The table below lists the density of states near the Fermi level and work function of 6 films that contain lithium, which I calculated with r2SCAN+D3(BJ) in GPAW 26.7.0. Before these calculations, I relaxed all structures with PBEsol.

```
crystal        crystal structure    film  DOS within 0.2 eV of the Fermi level (states/eV per atom)  work function (eV)
LiMgSn(110)         half-Heusler   9.0 Å                                                        0.6                 3.9
Li3Cd(110)                 Fm-3m  13.9 Å                                                        0.4                 3.3
LiPb(110)              CsCl type  14.9 Å                                                        0.4                 3.6
Li3Al2(10-11)               R-3m  11.1 Å                                                        0.3                 3.3
Li9Al4(001)                 C2/m  10.3 Å                                                        0.3                 2.8
Li3Ga2(10-11)               R-3m  10.9 Å                                                        0.2                 3.1
```

There is a general tendency for the work function to be larger when the density of states near the Fermi level is higher. This does not hold for Li9Al4(001) and Li3Ga2(10-11). Although the density of states near the Fermi level of Li9Al4(001) is higher (0.3 states/eV per atom compared with 0.2 states/eV per atom), its work function of 2.8 eV is smaller than the 3.1 eV of Li3Ga2(10-11). The density of states near the Fermi level ranges from 0.2 states/eV per atom for Li3Ga2(10-11) to 0.6 states/eV per atom for LiMgSn(110).